### Comparing crystals of space group P-6m2 by elastic constant C44 and longitudinal speed of sound

The table below lists the elastic constant C44 and longitudinal speed of sound of 10 crystals of space group P-6m2, all calculated with PBEsol in VASP.

```
crystal,C44 (GPa),longitudinal speed of sound (km/s)
MgTiAl2N4,127.00,9.23
NiRu3,128.67,6.65
NiRu2Mo,112.79,6.31
TiTaCo6,112.19,6.25
Al3Cd,27.00,4.86
CoAg2Sn2,42.95,4.33
Zn3Pd,46.23,4.32
BaCuAs,31.63,4.14
BaAgAs,23.72,3.77
BaAuAs,26.35,3.47
```

On the whole, the elastic constant C44 and the longitudinal speed of sound go up together: a higher elastic constant C44 tends to come with a higher longitudinal speed of sound. Zn3Pd and Al3Cd do not follow this. The elastic constant C44 of Zn3Pd is higher (46.23 GPa versus 27.00 GPa), but its longitudinal speed of sound of 4.32 km/s is lower than the 4.86 km/s of Al3Cd.